**A table of density and volume per atom for crystals of space group Fmmm**

Below are the density and volume per atom of 8 crystals of space group Fmmm. They come from PBE calculations in SIESTA 5.4.2. The mean atomic mass comes from the chemical formula, not from the calculations.

| crystal | mean atomic mass (u) | density (g/cm³) | volume per atom (Å³) |
|---|---|---|---|
| TaW2Si6 | 79.68 | 9.412 | 14.06 |
| Nb3W2 | 129.28 | 12.414 | 17.29 |
| Ti3W4 | 125.57 | 12.651 | 16.48 |
| Al | 26.98 | 2.412 | 18.58 |
| AlCuPt | 95.20 | 10.263 | 15.40 |
| AlW2 | 131.55 | 13.795 | 15.84 |
| VRe4 | 159.16 | 17.841 | 14.81 |
| Ti2Zn3Rh3 | 75.08 | 8.671 | 14.38 |

Al has the largest volume per atom, 18.58 Å³. TaW2Si6 has the smallest volume per atom, 14.06 Å³. Here, knowing the volume per atom says little about the density. For a crystal, density equals mean atomic mass over volume per atom. A factor of 1.6605 converts u/Å³ to g/cm³.